Values of band gaps calculated for crystals that contain indium

We calculated the band gaps of 11 crystals that contain indium with HSEsol in VASP and list the results below. Geometries come from a separate, earlier relaxation with PBEsol. The mean atomic mass requires no calculation, since the formula alone fixes it.

```
crystal,mean atomic mass (u),band gap (eV)
Sc2GaInSi4O14 (C2),27.8,5.661
ScAl4Ga2InO12 (Pm),30.0,4.653
Sc2AlInN4 (Cm),36.0,2.401
In2SiGeO7 (Cm),40.2,4.222
YScInN3 (I4mm),48.5,1.629
Al3Ga2In3P7N (Cm),49.7,0.620
AlIn5Ag6O12 (P-31m),60.0,1.768
ScInSeS (R3m),67.7,0.407
In3As2N (I-4m2),84.7,0.000
AlIn2SbAs2 (Imm2),88.0,0.714
InBi (zinc blende),161.9,0.000
```

Of the crystals listed, 4 contain oxygen. Their band gap averages 4.076 eV, that of the others 0.824 eV. Crystals with a larger band gap tend to have a lower mean atomic mass. AlIn2SbAs2 is an exception: its band gap is larger than that of ScInSeS (0.714 eV against 0.407 eV), yet its mean atomic mass is higher (88.0 u against 67.7 u).